Here you will find 9 point defects in crystals that contain strontium, each with its change in volume per atom, distance to the site's neighbours and maximum atomic spin moment as calculated in the unnamed code at the HSE06 level.

\begin{tabular}{lrrrrr}
\hline
crystal & crystal structure & defect & change in volume (\%) & mean distance to neighbours (Å) & max. spin moment of an atom (μB) \\
\hline
SrZrO3 & Pnma & 8.33\% P & 8.2 & 2.56 & 0.5 \\
Sr3MoO6 & P2\_1/c & P-doped, cell of 40 atoms & 2.3 & 1.70 & 0.6 \\
SrRuP2O8 & C2/m & Si-doped, cell of 36 atoms & 0.9 & 1.62 & 1.5 \\
SrSc2O4 & Cmcm & K-doped, cell of 42 atoms & 0.7 & 2.60 & 0.5 \\
SrRuTeO6 & P312 & N-doped, cell of 27 atoms & 0.5 & 1.91 & 1.3 \\
SrLu2O4 & Cmcm & In-doped, cell of 28 atoms & 0.3 & 2.63 & 0.2 \\
Sr2GeO4 & Ama2 & La-doped, cell of 28 atoms & 0.0 & 2.27 & 0.2 \\
Sr3V2O8 & R-3m & 8.33\% In & -0.4 & 2.75 & 0.3 \\
SrCaSb & I4/mmm & Si-doped, cell of 30 atoms & -1.4 & 3.31 & 0.0 \\
\hline
\end{tabular}

The largest maximum atomic spin moment belongs to Si-doped SrRuP2O8, and the smallest to Si-doped SrCaSb. A larger maximum atomic spin moment tends to come with a smaller distance to the site's neighbours in this table. K-doped SrSc2O4 does not fit this tendency. Its maximum atomic spin moment is larger than that of La-doped Sr2GeO4 (0.5 μB against 0.2 μB), yet its distance to the site's neighbours is larger (2.60 Å against 2.27 Å).